# A table of crystals of four elements with their formation energy, density and volume per atom

In this exercise we examine 7 crystals of four elements. The table reports their formation energy, density and volume per atom, each calculated with MACE-MPA-0 as implemented in MACE 0.3.16.

```
crystal     structure  formation energy (eV/atom)  density (g/cm³)  volume per atom (Å³)
Al2CoCuRu2       Cmmm                       −0.30            8.113                12.915
Sn4TeSe2S        Pmmm                       −0.38            5.800                28.358
TiNb2MoC2          Cm                       −0.48            7.371                13.278
ScTaPb2S6       Fm-3m                       −0.79            5.916                23.372
BaSrGe2S6       P-6m2                       −0.89            3.942                23.700
HfSnPb2O6        Pmm2                       −2.13            9.317                14.394
LaLuY2O6         P3m1                       −3.63            6.862                14.222
```

The volume per atom is largest for Sn4TeSe2S, which reaches 28.358 Å³, and smallest for Al2CoCuRu2, which has 12.915 Å³. In most cases, the crystals whose volume per atom is larger are those whose density is lower. Consider, as a counterexample, HfSnPb2O6 and TiNb2MoC2. The volume per atom is 14.394 Å³ for HfSnPb2O6 and 13.278 Å³ for TiNb2MoC2, whereas the density is 9.317 g/cm³ and 7.371 g/cm³, so the density of HfSnPb2O6 is higher despite its larger volume per atom. Although the volume per atom of HfSnPb2O6 exceeds that of TiNb2MoC2, HfSnPb2O6 has the higher density. This follows from the mean atomic mass, which is 81 u for HfSnPb2O6 and only 59 u for TiNb2MoC2. Density being mean atomic mass over volume per atom, the heavier atoms more than offset the larger volume. Grouping the table, we obtain a mean volume per atom of 25.143 Å³ for the 3 crystals that contain sulfur and of 13.702 Å³ for all others. A comparison of HfSnPb2O6 and LaLuY2O6 is instructive. Their volumes per atom nearly coincide, at 14.394 Å³ and 14.222 Å³, while their densities are 9.317 g/cm³ and 6.862 g/cm³.